### Table of Debye temperature and Poisson's ratio for crystals that contain zirconium

The values of Debye temperature and Poisson's ratio shown here for 15 crystals that contain zirconium come from MACE-MPA-0 calculations carried out in MACE.

```
crystal        structure  elastic Debye temperature (K)  Poisson's ratio
ZrHfTi2Si8            Cm                          582.2            0.213
ZrNiSi2           Pmc2_1                          449.1            0.299
ZrFe6Si5Ge         P-6m2                          561.2            0.243
ZrHf3Te2S2O4          P1                          263.7            0.364
Zr3Al         Cu3Au type                          344.9            0.313
ZrNbWC3             P3m1                          604.9            0.289
Ba2ZrPbO6         P4/mmm                          408.4            0.272
ZrHf4Ti3O4            Cm                          362.4            0.328
ZrHf3N4             Cmmm                          478.9            0.295
ZrHf2SnO8            R3m                          499.9            0.322
Zr3TiPd4Sn4        P-43m                          285.1            0.324
ZrTaSi4               P2                          535.8            0.254
ZrHfNb2N4           P3m1                          637.3            0.266
ZrTaPb2O6         P4/mmm                          343.9            0.335
Zr2Hf3TiN6            Cm                          532.3            0.285
```

ZrHf3Te2S2O4 has the highest Poisson's ratio in the table, at 0.364, while ZrHfTi2Si8 has the lowest Poisson's ratio, at 0.213. A higher Poisson's ratio tends to go with a lower Debye temperature, although not in every case. One exception is ZrNbWC3 against ZrTaSi4: ZrNbWC3 has the higher Poisson's ratio (0.289 against 0.254), yet its Debye temperature is higher, at 604.9 K compared with 535.8 K. The Poisson's ratio of ZrHf2SnO8 and of Zr3TiPd4Sn4 is nearly identical, at 0.322 and 0.324, yet the Debye temperature is 499.9 K for ZrHf2SnO8 and 285.1 K for Zr3TiPd4Sn4. Taking only the 4 crystals that contain silicon, the mean Poisson's ratio is 0.252. For the others it is 0.308.